Below are 13 crystals that contain phosphorus with their mean nearest-neighbour distance, density, shear modulus and Debye temperature, as calculated using UPET 0.3.1 with PET-OMat-S.

| crystal | mean nearest-neighbour distance (Å) | density (g/cm³) | shear modulus (GPa) | elastic Debye temperature (K) |
|---|---|---|---|---|
| Li5MoP2N (P4/mmm) | 2.1636 | 3.0 | 57.95 | 618 |
| Li5MoAsPN (Pmmm) | 2.1784 | 3.6 | 54.86 | 550 |
| Y2PN (P4/mmm) | 2.6688 | 4.8 | 72.30 | 476 |
| Ga3P2N (P3m1) | 2.1794 | 4.4 | 51.87 | 433 |
| Al4As3P (Cm) | 2.4355 | 3.3 | 41.69 | 414 |
| TiTa3P4 (Pm-3m) | 2.5212 | 9.3 | 74.32 | 374 |
| Al2Ga3As4P (R3m) | 2.4531 | 4.3 | 40.57 | 358 |
| Ga5InAs3P3 (P31m) | 2.4399 | 4.7 | 37.94 | 331 |
| ScAlAsP (Pmn2_1) | 2.4482 | 3.2 | 24.00 | 321 |
| Ga3In2As3P2 (Cm) | 2.4665 | 4.9 | 34.84 | 303 |
| SrLiAl3P4 (P-43m) | 2.4258 | 2.4 | 12.18 | 267 |
| In4SbAsP2 (R3m) | 2.6330 | 5.0 | 24.79 | 238 |
| Cd2Ge2Bi3P (C2) | 2.5962 | 6.6 | 12.63 | 145 |

At the top of the shear modulus range sits TiTa3P4 with 74.32 GPa. At the bottom is SrLiAl3P4 with 12.18 GPa. Crystals with a higher Debye temperature mostly have a higher shear modulus as well, though not in every case. One exception: Li5MoAsPN has the higher Debye temperature (550 K against 374 K for TiTa3P4), yet its shear modulus (54.86 GPa) is lower than that of TiTa3P4 (74.32 GPa). Splitting the table, the 4 crystals that contain nitrogen average 59.24 GPa in shear modulus, while the remaining ones average 33.66 GPa.

Whether every crystal listed here can actually be made is not something these calculations establish. Some of them exist only on paper.